### Computed maximum shift of a host atom and gap between filled and empty levels of selected oxygen vacancies in crystals that contain oxygen

The table below lists the maximum shift of a host atom and gap between filled and empty levels of 17 oxygen vacancies in crystals that contain oxygen, calculated with PBEsol in the unnamed code.

| crystal | crystal structure | defect | max. shift of a host atom (Å) | gap between filled and empty levels (eV) |
|---|---|---|---|---|
| Na2PbO2 | P2_12_12_1 | O vacancy (next to 5 Na and 1 Pb), cell of 39 atoms | 0.19 | 0.9 |
| Mg2Al3GaO8 | R-3m | O vacancy (next to 3 Al and 1 Mg), cell of 27 atoms | 0.15 | 2.0 |
| K6MnO4 | P6_3mc | O vacancy (8-fold site), cell of 43 atoms | 0.23 | 0.0 |
| Ga3PO7 | R3m | O vacancy (3-fold site), cell of 32 atoms | 0.70 | 2.7 |
| YNbO4 | P2/c | O vacancy (4-fold site), cell of 23 atoms | 0.10 | 0.9 |
| ZrO2 | Pca2_1 | O vacancy (3-fold site), cell of 23 atoms | 0.08 | 0.8 |
| GeO2 | P4_2/mnm | O vacancy, cell of 47 atoms | 0.16 | 1.7 |
| MgMn4O6 | P-1 | O vacancy (site 3 of 3), cell of 32 atoms | 0.22 | 0.3 |
| Ba4Zr3SnO12 | P4/mmm | O vacancy (site 2 of 5), cell of 39 atoms | 0.21 | 0.0 |
| Si2GeSnO8 | Imm2 | O vacancy (site 3 of 4), cell of 35 atoms | 0.47 | 2.0 |
| La2LuScO6 | Pm | O vacancy (site 1 of 6), cell of 29 atoms | 0.10 | 0.8 |
| Ba3Sr2Ta2Nb2O15 | P3m1 | O vacancy (site 2 of 5), cell of 23 atoms | 0.17 | 0.1 |
| SnO2 | Pbcn | O vacancy, cell of 47 atoms | 0.21 | 1.1 |
| HfO2 | Pca2_1 | O vacancy (3-fold site), cell of 23 atoms | 0.07 | 1.2 |
| Li6PBrO5 | F-43m | O vacancy (4-fold site), cell of 51 atoms | 0.15 | 4.5 |
| TiSiN2O | Cc | O vacancy, cell of 29 atoms | 0.29 | 1.7 |
| SrTi2PbO6 | Pmm2 | O vacancy (site 1 of 4), cell of 39 atoms | 0.23 | 0.0 |

The gap between filled and empty levels does not follow the maximum shift of a host atom in any clear way here.